Crystals that contain platinum: elastic constant C33 and elastic constant C44

For 11 crystals that contain platinum, elastic constant C33 and elastic constant C44 were computed with PET-OMAD-S, using UPET 0.3.1, and are collected below.

| crystal | C33 (GPa) | C44 (GPa) |
|---|---|---|
| LiPt2S3 (R-3m) | 43.2 | 3.50 |
| Al2CdPt (P-3m1) | 209.1 | 5.61 |
| NaPt4Sb2 (R-3m) | 43.1 | 19.19 |
| ZnPtGe2 (P-3m1) | 210.8 | 19.21 |
| AlTlPt4P3I3 (P3m1) | 73.5 | 24.63 |
| LaZnPt2 (P4/mmm) | 223.2 | 27.35 |
| Pt6BiSb (I4mm) | 192.3 | 37.40 |
| Ga3Pt2 (P-3m1) | 233.2 | 44.21 |
| InPt5P (P4/mmm) | 319.0 | 48.50 |
| Pt2Ge (I4/mmm) | 211.8 | 54.19 |
| PdPt3SiGe3 (I4mm) | 321.6 | 55.85 |

Range of elastic constant C44: from 3.50 GPa for LiPt2S3 up to 55.85 GPa for PdPt3SiGe3. Sorting by elastic constant C33 roughly sorts by elastic constant C44 as well, with a higher elastic constant C33 usually meaning a higher elastic constant C44. Not every pair follows the tendency. The elastic constant C33 of Al2CdPt is higher than that of AlTlPt4P3I3 (209.1 GPa versus 73.5 GPa), while its elastic constant C44 of 5.61 GPa is lower than the 24.63 GPa of AlTlPt4P3I3.